Crystals of space group R-3c: formation energy, mean nearest-neighbour distance and band gap

The table lists the formation energy, mean nearest-neighbour distance and band gap of 9 crystals of space group R-3c, calculated with r2SCAN in VASP. No calculation is required for the mean atomic mass, which is fixed by the formula.

```
crystal  formation energy (eV/atom)  mean nearest-neighbour distance (Å)  mean atomic mass (u)  band gap (eV)
Zr3N2                        -1.624                               2.2680                  60.3           0.00
SrSnO3                       -2.511                               2.1524                  50.9           2.52
TaCu5                         0.169                               2.5528                  83.1           0.00
LiNbSe3                      -0.867                               2.5328                  67.4           0.00
AlCl3                        -1.623                               2.3382                  33.3           4.13
LaCrSe3                      -1.487                               2.6204                  85.6           0.22
ScInO3                       -2.720                               2.0566                  41.6           2.51
La2O3                        -3.709                               2.3984                  65.2           4.24
Ti3N2                        -1.649                               2.0691                  34.3           0.00
```

Crystals with a higher mean atomic mass tend to have a larger mean nearest-neighbour distance as well. An exception to this tendency is SrSnO3: its mean atomic mass is higher than that of AlCl3 (50.9 u against 33.3 u), yet its mean nearest-neighbour distance is smaller (2.1524 Å against 2.3382 Å).